**Fluorine vacancies in crystals that contain fluorine: maximum shift of a host atom, defect formation energy and outward shift of the neighbours**

Given below are maximum shift of a host atom, defect formation energy and outward shift of the neighbours of 15 fluorine vacancies in crystals that contain fluorine, as calculated with PBEsol using VASP 6.6.1.

```
crystal    crystal structure                                                                 defect  max. shift of a host atom (Å)  defect formation energy (eV)  mean outward shift of neighbours (Å)
TaTeF2                P4/mmm                                            F vacancy, cell of 31 atoms                          0.766                         4.511                                 −0.77
CaHfO2F2                 R3m                              F vacancy (7-fold site), cell of 23 atoms                          0.603                         6.482                                 −0.22
AgHF2                   R-3m                                            F vacancy, cell of 31 atoms                          0.569                         3.831                                 −0.19
Cs2NaBiF6             P4/mmm                              F vacancy (6-fold site), cell of 29 atoms                          0.461                         4.839                                  0.18
Mg3ZnF8                 Immm                              F vacancy (site 2 of 3), cell of 35 atoms                          0.451                         6.041                                 −0.06
Mg3CdF8                 Pmmm                              F vacancy (site 2 of 4), cell of 35 atoms                          0.442                         6.056                                  0.25
Li2MnF6             P4_2/mnm                              F vacancy (site 1 of 2), cell of 35 atoms                          0.387                         3.067                                  0.23
Cs2ClF                  R-3m  F vacancy, −1.2% biaxial strain in the (0001) plane, cell of 27 atoms                          0.185                         5.841                                  0.17
AgAuF4                I4/mcm                                            F vacancy, cell of 23 atoms                          0.185                         2.929                                 −0.06
Y3Si2F                 P-4m2                                            F vacancy, cell of 23 atoms                          0.165                         4.749                                  0.07
Li2MnF4                 Cmmm                              F vacancy (4-fold site), cell of 27 atoms                          0.147                         5.512                                  0.02
Cd2NF                   R-3m                                            F vacancy, cell of 27 atoms                          0.139                         3.989                                  0.03
RhF3                    R-3c                                            F vacancy, cell of 31 atoms                          0.126                         1.973                                 −0.09
Cs2HfF6                P-3m1                                            F vacancy, cell of 26 atoms                          0.100                         6.574                                  0.04
KBe2BO3F2                R32                                            F vacancy, cell of 35 atoms                          0.073                         6.697                                  0.07
```

The defect formation energy ranges from 1.973 eV for the F vacancy in RhF3 to 6.697 eV for the F vacancy in KBe2BO3F2. Knowing the outward shift of the neighbours of a crystal here says little about its defect formation energy.